**Worked example: mean nearest-neighbour distance and shear modulus of crystals of space group P4/mmm that contain selenium**

Using VASP at the PBEsol level, we computed the mean nearest-neighbour distance and shear modulus of 11 crystals of space group P4/mmm that contain selenium. The table collects these results.

| crystal | mean nearest-neighbour distance (Å) | shear modulus (GPa) |
|---|---|---|
| Li4PbSe2I2 | 2.66 | 11.14 |
| Ba2SeS | 3.22 | 24.28 |
| CaSnSe2 | 2.96 | 29.31 |
| Sn4Te3Se | 3.06 | 29.83 |
| Sr2SeS | 3.05 | 31.67 |
| Ca2SeS | 2.88 | 37.93 |
| La2SeS | 2.96 | 39.57 |
| Zn2SeS | 2.57 | 43.61 |
| Ge4Se3S | 2.72 | 50.49 |
| SrZrSeO2 | 2.38 | 61.38 |
| BaZrSeO2 | 2.42 | 61.74 |

The shear modulus ranges from 11.14 GPa for Li4PbSe2I2 to 61.74 GPa for BaZrSeO2. Compare the shear modulus with the mean nearest-neighbour distance: where the first is higher, the second is usually smaller. Compare Sr2SeS with Li4PbSe2I2. Although Sr2SeS has the higher shear modulus of the two (31.67 GPa against 11.14 GPa), its mean nearest-neighbour distance of 3.05 Å is larger than the 2.66 Å of Li4PbSe2I2. Consider Ca2SeS 37.93 GPa, Sr2SeS 31.67 GPa, Ba2SeS 24.28 GPa. Only one element changes, down a group, and the shear modulus goes down at every step.